# Band gaps for a set of crystals of space group P-42m

Calculations with LDA in Elk gave the band gaps of 6 crystals of space group P-42m, which are collected in this table. Before these calculations, all structures had been relaxed with PBEsol. The mean atomic mass in the table was not a result of the calculations but followed from the formula.

```
crystal    band gap (eV)  mean atomic mass (u)
Al4Sb2AsP           0.59                    57
Si5Sn2C             0.00                    49
Mg3Cd3Sb4           0.00                    90
Al4SbAs2P           0.55                    51
Zn4Te2SeS           0.80                    78
Mg3Cd3P4            0.30                    53
```

In this set of crystals, the band gap gave no clear indication of the mean atomic mass.